# Crystals of space group P2_1/m: band gaps

9 crystals of space group P2_1/m with their band gaps, calculated with PBE+rVV10L in VASP. Crystal structures relaxed with PBE+D3(BJ) before these calculations. The mean atomic mass is not a calculated result. It follows from the formula.

| crystal | band gap (eV) | mean atomic mass (u) |
|---|---|---|
| V2O5 | 1.494 | 26 |
| Nb2O5 | 2.705 | 38 |
| ZnSnO2 | 0.893 | 54 |
| Ta2O5 | 2.960 | 63 |
| CdSnO2 | 0.470 | 66 |
| SnSeS | 0.739 | 77 |
| W2SeS3 | 0.806 | 90 |
| PtSeS | 0.000 | 102 |
| MoTe2 | 0.000 | 117 |

Band gap tends to fall as mean atomic mass rises in this table. Ta2O5 and V2O5 go against this. Ta2O5 has the higher mean atomic mass (63 u against 26 u) but a larger band gap (2.960 eV against 1.494 eV). Averaged over the 5 crystals that contain oxygen, band gap is 1.704 eV. The remaining crystals average 0.386 eV.